What follows are the calculated densities of states near the Fermi level of 10 crystals that contain silver. The method was WC, and the program was SIESTA 5.4.2. These calculations start from structures relaxed with PBE. Unlike the other columns, the mean atomic mass is not a calculated value. It is read off the formula.

```
crystal	structure	mean atomic mass (u)	DOS within 0.2 eV of the Fermi level (states/eV per atom)
CuAg5Sn2	Pmm2	105	0.28
Al4CuAg	P4/mmm	47	0.31
NiCu3Ag2Sn2	Pm	88	0.38
In2Ag	I4/mcm	113	0.41
Nb2Ag2Se3O3	R3	69	0.52
NiAgO2	R-3m	50	0.55
Na2AgSn	P6_3/mmc	68	0.57
CoAgSn2	Pmn2_1	101	0.58
CoAg	R-3m	83	1.08
CoAg	WC type	83	1.13
```

The density of states near the Fermi level is highest for CoAg (WC type) (1.13 states/eV per atom) and lowest for CuAg5Sn2 (0.28 states/eV per atom). Knowing the mean atomic mass of a crystal here says little about its density of states near the Fermi level. On average, the density of states near the Fermi level is 0.93 states/eV per atom for the 3 crystals that contain cobalt. For the rest, it is 0.43 states/eV per atom.